### Table: minimum direct gaps of crystals that contain copper

We calculated minimum direct gaps for 16 crystals that contain copper. The method was LDA and the program was GPAW 26.7.0. The results are collected in the table below. Before these calculations, each structure had been relaxed with HSE06. The mean atomic mass is not a calculated result. It follows directly from the formula of each crystal.

```
crystal,minimum direct gap (eV),mean atomic mass (u)
CdCuAgSiTe4 (I-4),0.15,103
CdCu2SiTe4 (Ama2),0.17,97
GaCuTe2 (I-42d),0.20,97
CdCu2SiTe4 (I-42m),0.28,97
MgCu2GeSe2S2 (C2),0.41,56
GaCd2CuS4 (I-42m),0.43,61
Cu2HgSiS4 (I-42m),0.43,61
Al2CuAuSe4 (I-4),0.47,79
CaCu2GeSe2S2 (C2),0.89,58
CuInS2 (R-3m),0.93,61
InCu2BS4 (I-4),1.12,48
ScCuSe2 (R-3m),1.40,67
ScCuS2 (R-3m),1.75,43
CuCSN (P6_3mc),2.00,30
CuScO2 (R-3m),2.24,35
AlCuS2 (R-3m),2.56,39
```

Of all the crystals here, AlCuS2 has the largest minimum direct gap, with 2.56 eV. The smallest minimum direct gap is found for CdCuAgSiTe4, with 0.15 eV. Most crystals with a higher mean atomic mass have a smaller minimum direct gap. This is a tendency, not a strict rule.

The tendency does not hold everywhere. Take ScCuSe2 and MgCu2GeSe2S2. The mean atomic mass of ScCuSe2 is 67 u and that of MgCu2GeSe2S2 is 56 u, so ScCuSe2 has the higher mean atomic mass. Even so, the minimum direct gap of ScCuSe2 is larger than that of MgCu2GeSe2S2, 1.40 eV compared with 0.41 eV. Averaged over the 3 crystals that contain scandium, the minimum direct gap is 1.80 eV. Averaged over all other crystals, it is 0.77 eV.

These results come from calculations alone. They do not show that all of the crystals can be made, and some have only ever existed on paper.